**Computed minimum direct gap and ionisation energy for films that contain fluorine**

Listed below are 18 films that contain fluorine together with their minimum direct gap and ionisation energy, as calculated with HSE06@PBE using GPAW. The structures were taken from an earlier relaxation with r2SCAN.

```json
[
  {"crystal": "RbAsF6(11-20)", "crystal structure": "R-3", "film": "11.4 Å", "minimum direct gap (eV)": 8.084, "ionisation energy (eV)": 11.237},
  {"crystal": "KAsF6(11-20)", "crystal structure": "R-3", "film": "3.7 Å", "minimum direct gap (eV)": 8.378, "ionisation energy (eV)": 11.227},
  {"crystal": "NaBF4(001)", "crystal structure": "Cmcm", "film": "13.8 Å", "minimum direct gap (eV)": 10.344, "ionisation energy (eV)": 11.102},
  {"crystal": "MgF2(001)", "crystal structure": "Pa-3", "film": "4.9 Å", "minimum direct gap (eV)": 8.074, "ionisation energy (eV)": 10.128},
  {"crystal": "Cs2SiF6(110)", "crystal structure": "Fm-3m", "film": "9.4 Å", "minimum direct gap (eV)": 8.421, "ionisation energy (eV)": 9.567},
  {"crystal": "ZnF2(001)", "crystal structure": "rutile", "film": "7.8 Å", "minimum direct gap (eV)": 6.149, "ionisation energy (eV)": 9.474},
  {"crystal": "LiF(110)", "crystal structure": "rock salt", "film": "4.3 Å", "minimum direct gap (eV)": 7.671, "ionisation energy (eV)": 8.640},
  {"crystal": "NaF(001)", "crystal structure": "rock salt", "film": "11.4 Å", "minimum direct gap (eV)": 7.794, "ionisation energy (eV)": 8.627},
  {"crystal": "SrF2(110)", "crystal structure": "fluorite", "film": "8.2 Å", "minimum direct gap (eV)": 7.498, "ionisation energy (eV)": 8.330},
  {"crystal": "BaSrF4(100)", "crystal structure": "P4/nmm", "film": "6.3 Å", "minimum direct gap (eV)": 7.141, "ionisation energy (eV)": 7.920},
  {"crystal": "LuOF(0001)", "crystal structure": "R-3m", "film": "6.2 Å", "minimum direct gap (eV)": 6.432, "ionisation energy (eV)": 7.847},
  {"crystal": "AgHF2(11-20)", "crystal structure": "R-3m", "film": "7.4 Å", "minimum direct gap (eV)": 3.967, "ionisation energy (eV)": 7.738},
  {"crystal": "RbF(001)", "crystal structure": "rock salt", "film": "8.6 Å", "minimum direct gap (eV)": 6.851, "ionisation energy (eV)": 7.483},
  {"crystal": "RbNaF2(110)", "crystal structure": "P4/mmm", "film": "5.3 Å", "minimum direct gap (eV)": 6.322, "ionisation energy (eV)": 7.157},
  {"crystal": "CsKF2(110)", "crystal structure": "P4/mmm", "film": "8.6 Å", "minimum direct gap (eV)": 6.208, "ionisation energy (eV)": 6.883},
  {"crystal": "SrAgSF(100)", "crystal structure": "P4/nmm", "film": "8.1 Å", "minimum direct gap (eV)": 1.922, "ionisation energy (eV)": 4.629},
  {"crystal": "Cs3HF2(001)", "crystal structure": "Immm", "film": "12.8 Å", "minimum direct gap (eV)": 3.921, "ionisation energy (eV)": 3.906},
  {"crystal": "BaCdSbF(100)", "crystal structure": "P4/nmm", "film": "9.1 Å", "minimum direct gap (eV)": 1.297, "ionisation energy (eV)": 3.406}
]
```

- In general, a higher ionisation energy goes with a larger minimum direct gap, although the trend is not strict.
- ZnF2(001) and BaSrF4(100) run against this tendency. ZnF2(001) has the higher ionisation energy of the two (9.474 eV and 7.920 eV), while its minimum direct gap is smaller (6.149 eV and 7.141 eV).
- The minimum direct gap ranges from 1.297 eV for BaCdSbF(100) to 10.344 eV for NaBF4(001).